**Crystals of space group P-43m that contain antimony: volumes per atom**

Here are the calculated volumes per atom of 13 crystals of space group P-43m that contain antimony. Method: PBE, run in VASP. Mean atomic masses come from the formulas, not from the calculations.

```
crystal	volume per atom (Å³)	mean atomic mass (u)
SbS4	22.6	50.00
Ga4SbP3	23.0	61.70
Al3BSb4	27.0	72.35
Ga4SbAs3	25.3	78.18
Al3GaSb4	30.2	79.71
Ga4Sb3P	27.6	84.39
Ga4Sb3As	28.4	89.89
AlGa3Sb4	30.1	90.40
In4SbAs3	31.3	100.73
Ga4BiSb3	30.9	106.64
Zr3Sb4	35.7	108.67
GaSb4	30.8	111.35
In4Sb3As	34.7	112.44
```

In most cases, the crystal with the larger volume per atom also has the higher mean atomic mass. Al3GaSb4 is an exception. Its volume per atom is larger than that of Ga4Sb3As (30.2 Å³ against 28.4 Å³), but its mean atomic mass is lower (79.71 u against 89.89 u). In4SbAs3 and GaSb4 are also an exception. In4SbAs3 has the larger volume per atom (31.3 Å³ against 30.8 Å³), but its mean atomic mass is lower: 100.73 u against 111.35 u. The volume per atom is largest for Zr3Sb4, with 35.7 Å³, and smallest for SbS4, with 22.6 Å³.